The table below lists the gap between filled and empty levels and maximum shift of a host atom of 15 sulfur interstitials, all calculated with PBE+D3(BJ) in GPAW.

```
crystal    crystal structure                                                                    defect  gap between filled and empty levels (eV)  max. shift of a host atom (Å)
GaS                     R-3m                                          S interstitial, cell of 29 atoms                                     1.540                           1.22
Ga2SeS                   R3m                                          S interstitial, cell of 53 atoms                                     1.030                           1.02
HfS2               CdI2 type                                          S interstitial, cell of 28 atoms                                     0.925                           1.05
CuBiSCl2                Cmcm                                          S interstitial, cell of 31 atoms                                     0.857                           1.09
W2Se3S                Pmn2_1                                          S interstitial, cell of 25 atoms                                     0.686                           1.61
HfSnSe2S2               P3m1                                          S interstitial, cell of 25 atoms                                     0.539                           1.05
ZrTiS4                 P-3m1  S interstitial, +1% biaxial strain in the (0001) plane, cell of 25 atoms                                     0.521                           1.03
ZrSnSeS3                P3m1                                          S interstitial, cell of 25 atoms                                     0.496                           1.05
ZrHfSeS3                P3m1                                          S interstitial, cell of 25 atoms                                     0.477                           1.04
Ga4TeSe2S               P3m1                                          S interstitial, cell of 33 atoms                                     0.412                           1.36
W2SeS3                  P3m1                                          S interstitial, cell of 25 atoms                                     0.287                           0.99
MoSeS                 P6_3mc                                          S interstitial, cell of 25 atoms                                     0.266                           0.99
Hf2Se3S                 P3m1  S interstitial, −2% biaxial strain in the (0001) plane, cell of 25 atoms                                     0.137                           1.04
Sn2SeS3                 P3m1  S interstitial, +1% biaxial strain in the (0001) plane, cell of 25 atoms                                     0.135                           1.21
Mo2Se3S                P-3m1                                          S interstitial, cell of 37 atoms                                     0.044                           1.48
```

The gap between filled and empty levels and the maximum shift of a host atom don't appear to be related in any obvious way here.